Calculations with PBE in VASP provided the lattice parameter c, minimum optical phonon frequency and maximum zone-centre phonon frequency without LO shift of the 6 crystals of space group Pmn2_1 that contain selenium listed here.

| crystal | c (Å) | min. optical phonon at Γ (cm⁻¹) | max. phonon at Γ, no LO shift (cm⁻¹) |
|---|---|---|---|
| RuTeSe | 6.2492 | 106.83 | 246.2 |
| Mg2SeS | 5.8257 | 66.85 | 333.1 |
| Zn2SeS | 5.5803 | 62.70 | 299.0 |
| Cd2SeS | 6.0577 | 38.60 | 261.6 |
| ZnCdSe2 | 6.8765 | 37.23 | 200.8 |
| HgCdSe2 | 7.2174 | 22.95 | 174.3 |

The maximum zone-centre phonon frequency without LO shift and the minimum optical phonon frequency tend to rise together: a higher maximum zone-centre phonon frequency without LO shift usually comes with a higher minimum optical phonon frequency. Zn2SeS does not follow this tendency: its maximum zone-centre phonon frequency without LO shift is higher than that of RuTeSe (299.0 cm⁻¹ compared with 246.2 cm⁻¹), yet its minimum optical phonon frequency is lower (62.70 cm⁻¹ compared with 106.83 cm⁻¹). The mean minimum optical phonon frequency is 32.93 cm⁻¹ for the 3 crystals that contain cadmium and 78.79 cm⁻¹ for all others.